**Crystals that contain hafnium: band gap and effective electron mass**

VASP calculations at the r2SCAN level gave the band gap and effective electron mass of the 9 crystals that contain hafnium listed here. Structure relaxation was done separately, with PBE.

| crystal | structure | band gap (eV) | electron mass (mₑ) |
|---|---|---|---|
| Mg2HfTiO6 | Fm-3m | 1.84 | 0.319 |
| Zr3HfO8 | P2 | 4.80 | 1.462 |
| CaHfO3 | cubic perovskite | 4.24 | 0.520 |
| ZrHfGe2O8 | Cm | 3.33 | 0.555 |
| ZrHfGe2O8 | Pmmm | 1.46 | 0.281 |
| Zr2HfO6 | P-3m1 | 3.90 | 0.968 |
| Hf2GeO6 | C222 | 4.78 | 0.634 |
| BaCaHf2O6 | P4/mmm | 4.15 | 0.498 |
| Hf3Ge3N8 | Pm | 1.61 | 0.294 |

Where the effective electron mass is larger, the band gap is mostly larger as well. Compare ZrHfGe2O8 (Cm) and BaCaHf2O6: the effective electron mass is 0.555 mₑ against 0.498 mₑ, the band gap 3.33 eV against 4.15 eV, so ZrHfGe2O8 (Cm) combines a larger effective electron mass with a band gap that is smaller. Zr3HfO8 has the largest effective electron mass in the table (1.462 mₑ), and ZrHfGe2O8 (Pmmm) has the smallest (0.281 mₑ).